# Crystals that contain selenium and their calculated volume per atom and formation energy

We collect here the volume per atom and formation energy of 11 crystals that contain selenium. Each value was computed with PET-MAD-S 1.6+D3(BJ) using UPET 0.3.1.

| crystal | volume per atom (Å³) | formation energy (eV/atom) |
|---|---|---|
| CdHgTeSe (R3m) | 31.69 | -0.427 |
| Sb2Te2Se (Cm) | 31.09 | -0.192 |
| In8Te3Se3S2 (Pm) | 30.77 | -0.597 |
| Cd8Te3Se5 (Cm) | 30.63 | -0.655 |
| InBi3Se3S3 (R3m) | 26.36 | -0.532 |
| Sn2Se3S (Pc) | 25.30 | -0.473 |
| ZnHg3SeS3 (Pm) | 24.79 | -0.433 |
| Sn3Se2S4 (P-3m1) | 23.90 | -0.537 |
| Zn7Se2S5 (I-4m2) | 20.12 | -0.995 |
| W2Se3S (Cm) | 20.00 | -0.728 |
| Mo2SeS3 (P-6m2) | 18.47 | -0.986 |

Across the table, the volume per atom is largest for CdHgTeSe and smallest for Mo2SeS3. The two values are 31.69 Å³ and 18.47 Å³. Crystals with a larger volume per atom tend to have a higher formation energy. One exception concerns In8Te3Se3S2 and ZnHg3SeS3. Of the two, In8Te3Se3S2 has the larger volume per atom, at 30.77 Å³ compared with 24.79 Å³. Its formation energy of -0.597 eV/atom is nevertheless lower than the -0.433 eV/atom found for ZnHg3SeS3. The tendency also fails for Cd8Te3Se5 and Sn2Se3S. Of the two, Cd8Te3Se5 has the larger volume per atom, at 30.63 Å³, while Sn2Se3S has 25.30 Å³. The formation energy of Cd8Te3Se5, at -0.655 eV/atom, is lower than that of Sn2Se3S, at -0.473 eV/atom. A similar volume per atom does not imply a similar formation energy. Sb2Te2Se and Cd8Te3Se5 have volumes per atom of 31.09 Å³ and 30.63 Å³ but formation energies of -0.192 eV/atom and -0.655 eV/atom. Averaged over the 4 crystals that contain tellurium, the volume per atom is 31.05 Å³. For the rest of the table the mean is 22.71 Å³.